### Crystals of space group C2/m: volume per atom, shear modulus and bulk modulus

For 6 crystals of space group C2/m, the volume per atom, shear modulus and bulk modulus were calculated with PBEsol in GPAW, and the results are collected in the table.

| crystal | volume per atom (Å³) | shear modulus (GPa) | bulk modulus (GPa) |
|---|---|---|---|
| Mg3BiAs | 24.37 | 18.86 | 45.33 |
| Na2LiY3S6 | 21.29 | 32.13 | 49.92 |
| SrCa3O4 | 14.45 | 72.88 | 110.28 |
| NbAs2 | 17.70 | 98.67 | 139.54 |
| Sr2HfSnO6 | 13.40 | 79.92 | 163.16 |
| MoSiGe | 14.07 | 166.12 | 198.70 |

The volume per atom ranges from 13.40 Å³ for Sr2HfSnO6 to 24.37 Å³ for Mg3BiAs. As a rule, a larger volume per atom goes with a lower bulk modulus, though the pattern is not strict. One counterexample is NbAs2, whose volume per atom of 17.70 Å³ is larger than that of SrCa3O4 (14.45 Å³), although its bulk modulus, 139.54 GPa, is higher than the 110.28 GPa of SrCa3O4.